Calculations with r2SCAN+rVV10 in VASP 6.6.1 gave the ionisation energy and electron affinity of 9 single layers, which are listed in the table. Before these calculations, the structures were relaxed with PBEsol.

| crystal | ionisation energy (eV) | electron affinity (eV) |
|---|---|---|
| Mn2AsPO6 | 4.9 | 3.0 |
| WMoTe4 | 4.9 | 3.7 |
| TaReS4 | 5.9 | 4.4 |
| GaIn5Se6 | 6.1 | 4.5 |
| HfPtSe4 | 5.5 | 4.6 |
| ZrS3 | 6.2 | 4.8 |
| HfPtS4 | 6.4 | 4.9 |
| TiPbI3Cl3 | 6.6 | 5.1 |
| TiSn2S6 | 6.7 | 5.8 |

Where the ionisation energy was higher, the electron affinity was usually larger too. TaReS4 (ionisation energy 5.9 eV, electron affinity 4.4 eV) and HfPtSe4 (ionisation energy 5.5 eV, electron affinity 4.6 eV) did not fit: the crystal with the higher ionisation energy had the smaller electron affinity. Averaged over the 4 crystals that contain sulfur, the ionisation energy was 6.3 eV, against 5.6 eV for the rest.